Mean nearest-neighbour distance, density of states near the Fermi level, work function and surface energy across films with (111) faces

What this table holds is the mean nearest-neighbour distance, density of states near the Fermi level, work function and surface energy of 8 films with (111) faces. None of it is measured: every value comes from PBEsol calculations run in VASP.

| crystal | crystal structure | film | mean nearest-neighbour distance (Å) | DOS within 0.2 eV of the Fermi level (states/eV per atom) | work function (eV) | surface energy (J/m²) |
|---|---|---|---|---|---|---|
| Rb2WCl6(111) | Fm-3m | 17.0 Å | 2.6011 | 1.2 | 3.981 | 0.08 |
| In(111) | bcc | 6.4 Å | 3.1517 | 0.5 | 4.010 | 0.46 |
| ZnAg3(111) | Cu3Au type | 4.6 Å | 2.7594 | 0.3 | 4.627 | 0.94 |
| InPt3(111) | Cu3Au type | 9.2 Å | 2.7744 | 0.9 | 4.992 | 1.54 |
| Cu(111) | fcc | 12.3 Å | 2.5125 | 0.3 | 4.970 | 1.59 |
| Pt(111) | fcc | 6.8 Å | 2.7694 | 2.2 | 5.926 | 1.89 |
| Ni3Si(111) | Cu3Au type | 8.0 Å | 2.4185 | 1.0 | 5.084 | 2.24 |
| Ru(111) | fcc | 4.3 Å | 2.5179 | 1.4 | 5.165 | 2.64 |

Looking across the table, a higher surface energy tends to come with a larger work function. An exception is Cu(111): its surface energy is higher than that of InPt3(111) (1.59 J/m² against 1.54 J/m²), yet its work function is smaller (4.970 eV against 4.992 eV).